Crystals of space group Pmm2 that contain oxygen: effective hole mass, band gap and effective electron mass

Below are effective hole mass, band gap and effective electron mass of 7 crystals of space group Pmm2 that contain oxygen. None of the values is measured. They were computed in SIESTA with PBE. All crystal structures come from an earlier relaxation with PBEsol. Unlike the other columns, the mean atomic mass is taken from the formula.

\begin{tabular}{lrrrr}
\hline
crystal & hole mass (mₑ) & mean atomic mass (u) & band gap (eV) & electron mass (mₑ) \\
\hline
ZrGe2SnO8 & 1.649 & 40 & 0.9 & 0.23 \\
LaNbPb2S5O & 0.507 & 82 & 0.9 & 0.39 \\
HfSi2GeO8 & 1.599 & 36 & 2.7 & 0.40 \\
MgZr2PbO6 & 1.624 & 51 & 2.8 & 0.55 \\
BaZr2PbO6 & 0.714 & 62 & 3.3 & 0.62 \\
CaZr2PbO6 & 1.162 & 53 & 3.3 & 0.65 \\
SrZr2PbO6 & 0.850 & 57 & 3.4 & 0.66 \\
\hline
\end{tabular}

The trend is positive. A larger band gap usually comes with a larger effective electron mass. At the top of the effective electron mass range is SrZr2PbO6, with 0.66 mₑ. At the bottom is ZrGe2SnO8, with 0.23 mₑ.